We use MACE to calculate, with MACE-MPA-0, the distance to the site's neighbours and change in volume per atom of 8 germanium-doped crystals that contain carbon. The table collects the results.

\begin{tabular}{lrrrr}
\hline
crystal & crystal structure & defect & mean distance to neighbours (Å) & change in volume (\%) \\
\hline
SnC3O8 & C2 & Ge-doped, cell of 24 atoms & 1.7723 & 12.107 \\
TiTa3Al2C2 & P3m1 & Ge-doped, cell of 32 atoms & 2.4091 & 3.579 \\
SiC & P6\_3mc & Ge-doped, cell of 32 atoms & 1.9655 & 0.898 \\
Si5SnC6 & P31m & Ge-doped, cell of 36 atoms & 2.0064 & 0.864 \\
Si4SnC5 & R3m & Ge-doped, cell of 70 atoms & 2.0048 & 0.437 \\
Y3TlC & Pm-3m & Ge-doped, cell of 40 atoms & 3.4382 & -0.617 \\
Nb2AlC & P6\_3/mmc & Ge-doped, cell of 32 atoms & 2.9837 & -0.705 \\
Ti2SnC & P6\_3/mmc & Ge-doped, +1.6\% biaxial strain in the (0001) plane, cell of 32 atoms & 3.0469 & -0.749 \\
\hline
\end{tabular}

- The change in volume per atom and the distance to the site's neighbours mostly move in opposite directions in this table.
- The tendency fails for Ge-doped TiTa3Al2C2 against Ge-doped Si4SnC5: the change in volume per atom of Ge-doped TiTa3Al2C2 is larger (3.579 % versus 0.437 %), and still its distance to the site's neighbours is larger (2.4091 Å versus 2.0048 Å).
- The change in volume per atom is largest for Ge-doped SnC3O8 and smallest for Ge-doped Ti2SnC: 12.107 % against -0.749 %.